### Crystals of space group Pmmm: calculated Debye temperature and shear modulus

Using VASP at the r2SCAN level, we calculated the Debye temperature and shear modulus of 11 crystals of space group Pmmm. The results are tabulated below.

| crystal | elastic Debye temperature (K) | shear modulus (GPa) |
|---|---|---|
| SnSiO4 | 714 | 125.08 |
| SiGeSn2O8 | 663 | 117.74 |
| HfSiGeSnO8 | 626 | 117.65 |
| GeSnO4 | 625 | 113.17 |
| Hf2SiSnO8 | 556 | 108.84 |
| VNi4Mo | 474 | 94.09 |
| AlNiCuIr | 400 | 87.97 |
| VPdPt | 372 | 99.99 |
| AgPtW3Mo3 | 361 | 110.77 |
| Ta3AgPtW3 | 275 | 76.52 |
| Pb4Te2SeS | 196 | 27.60 |

Crystals with a higher shear modulus generally have a higher Debye temperature as well, although the trend is not without exceptions. For AgPtW3Mo3 and VNi4Mo the pattern is reversed: AgPtW3Mo3 has the higher shear modulus (110.77 GPa vs 94.09 GPa) but the lower Debye temperature (361 K vs 474 K). For the 5 entries that contain tin, the mean shear modulus comes to 116.50 GPa. For all other entries it is 82.82 GPa. Of the crystals listed, SnSiO4 has the highest shear modulus (125.08 GPa) and Pb4Te2SeS the lowest (27.60 GPa). The calculations cannot confirm that all of these crystals can be made. Some have so far been described only on paper.